### Table of crystals of space group R3m that contain bromine with their computed band gaps

For 9 crystals of space group R3m that contain bromine we calculated the band gaps with r2SCAN in VASP, and the table collects the results. Before any of this, the structures had already been relaxed with PBE+D3(BJ). Keep in mind that the mean atomic mass comes from the formula, not from the calculations.

```
crystal    mean atomic mass (u)  band gap (eV)
NaBiAsBr                   96.7          1.099
NiBrCl                     58.0          1.724
MgZnBrN                    45.9          1.696
Zn2PBr                     60.4          0.291
AlAuPBr                    83.7          0.000
ZnCdAsBr                   83.2          0.000
LiInPBr                    58.2          1.106
Zr2BrN2Cl                  54.3          1.890
ZnNiBrN                    54.5          0.358
```

- Take Zr2BrN2Cl and ZnNiBrN, with mean atomic mass values of 54.3 u and 54.5 u. Those are nearly the same, but the band gap comes out as 1.890 eV for Zr2BrN2Cl and 0.358 eV for ZnNiBrN.
- If you sort by mean atomic mass, the band gap tends to drop as you go along. It is a tendency, not a strict rule.
- Not every pair fits. For NaBiAsBr the mean atomic mass is 96.7 u and for Zn2PBr it is 60.4 u, so NaBiAsBr is ahead there. Its band gap, however, is larger: 1.099 eV for NaBiAsBr, 0.291 eV for Zn2PBr.
- Group the crystals into those that contain phosphorus, 3 of them, and the others. The mean band gap is 0.466 eV for the first group and 1.128 eV for the second.

Whether all of these crystals can be made is not something these calculations show. Some exist only on paper.